The table lists the effective electron mass and effective hole mass of 7 crystals that contain ruthenium, calculated with PBEsol in GPAW.

```
crystal                electron mass (mₑ)  hole mass (mₑ)
RuSe2 (Pnnm)                         0.50             0.7
Ru2Si3 (P-4c2)                       1.38             0.4
TiRuBi2O6 (R3)                       0.27             1.5
Ru2Si3 (Pbcn)                        1.30             0.3
RuAsP (Pmn2_1)                       0.69             0.9
TiRuTe (half-Heusler)                0.62             0.6
RuTeSe (Pmn2_1)                      0.75             0.5
```

Among these crystals, the effective electron mass is largest for Ru2Si3 (P-4c2) (1.38 mₑ) and smallest for TiRuBi2O6 (0.27 mₑ). Most crystals with a larger effective hole mass show a smaller effective electron mass. The tendency does not hold for Ru2Si3 (P-4c2) and Ru2Si3 (Pbcn). Although Ru2Si3 (P-4c2) has a larger effective hole mass, 0.4 mₑ against 0.3 mₑ, its effective electron mass of 1.38 mₑ is larger than the 1.30 mₑ of Ru2Si3 (Pbcn).